Calculations with HSE06@PBE in GPAW 26.7.0 give the band gaps of 13 crystals that contain gallium, collected in the table below. Before these calculations, the crystal structures had been relaxed with rev-vdW-DF2. The mean atomic mass is not a result of the calculations. It follows directly from the chemical formula.

| crystal | structure | band gap (eV) | mean atomic mass (u) |
|---|---|---|---|
| GaN | zinc blende | 2.9 | 41.87 |
| GaN | P-6m2 | 2.4 | 41.87 |
| AlGaBN3 | Cmcm | 3.6 | 24.92 |
| GaAlN2 | C2/m | 2.6 | 31.18 |
| GaIn3Se4 | P3m1 | 0.9 | 91.26 |
| Ga4TeSe2S | Cm | 0.9 | 74.56 |
| GaInS2 | I4/mcm | 0.5 | 62.17 |
| Ga2InN3 | P6_3/mcm | 1.7 | 49.38 |
| AlGaO3 | R3m | 3.6 | 28.94 |
| GaBS2 | P-6m2 | 2.1 | 36.16 |
| GaTe | P-6m2 | 0.8 | 98.66 |
| Ga3In2BN6 | P-6 | 2.0 | 44.47 |
| Al3Ga5N8 | Pmm2 | 2.6 | 33.85 |

Where the band gap is larger, the mean atomic mass is mostly lower. Not every pair fits. With a band gap of 0.9 eV, GaIn3Se4 is ahead of GaInS2 at 0.5 eV, but its mean atomic mass of 91.26 u is higher than the 62.17 u of GaInS2. Among the 4 crystals that contain aluminium, the mean band gap is 3.1 eV. For all the others it is 1.6 eV.